We calculate the Debye temperature and mean nearest-neighbour distance of 13 crystals that contain strontium. We use MACE-MPA-0 and run the calculations in MACE 0.3.16. The table below shows the results.

| crystal | structure | elastic Debye temperature (K) | mean nearest-neighbour distance (Å) |
|---|---|---|---|
| BaSrLi8B4O12 | Cmmm | 475.59 | 1.6752 |
| BaSr3Cu4O8 | Cm | 357.99 | 2.0657 |
| Sr2TiPbO6 | P4/mmm | 467.52 | 2.1616 |
| Sr2ZrNbO6 | P4/mmm | 523.48 | 2.2254 |
| Sr3Cd2O5 | Immm | 333.63 | 2.2936 |
| SrH2 | Pnma | 344.15 | 2.4792 |
| SrCdO2 | P4/mmm | 402.42 | 2.4925 |
| SrMnSi2 | I4/mmm | 332.59 | 2.6234 |
| SrZn2AsP | P3m1 | 301.82 | 2.6327 |
| Sr2ZrHfP4 | Imma | 357.09 | 2.7474 |
| SrSnPb | P6_3/mmc | 135.05 | 3.1521 |
| SrCa3Mg8 | P3m1 | 323.88 | 3.2912 |
| SrPb3 | Cu3Au type | 139.09 | 3.5678 |

The table shows a trend. The Debye temperature is usually lower in crystals whose mean nearest-neighbour distance is larger. An exception is Sr2ZrNbO6 against BaSr3Cu4O8: Sr2ZrNbO6 has the larger mean nearest-neighbour distance of the two (2.2254 Å against 2.0657 Å), yet its Debye temperature of 523.48 K is higher than that of BaSr3Cu4O8 (357.99 K). Another exception comes from SrCdO2 and Sr3Cd2O5. The mean nearest-neighbour distance of SrCdO2 is 2.4925 Å, and that of Sr3Cd2O5 is 2.2936 Å. So SrCdO2 has the larger mean nearest-neighbour distance. Still, its Debye temperature of 402.42 K is higher than the 333.63 K of Sr3Cd2O5. Sr2ZrNbO6 has the highest Debye temperature in the table, at 523.48 K. SrSnPb has the lowest, at 135.05 K. These calculations do not show whether all of these crystals can be made. Some of them exist only on paper.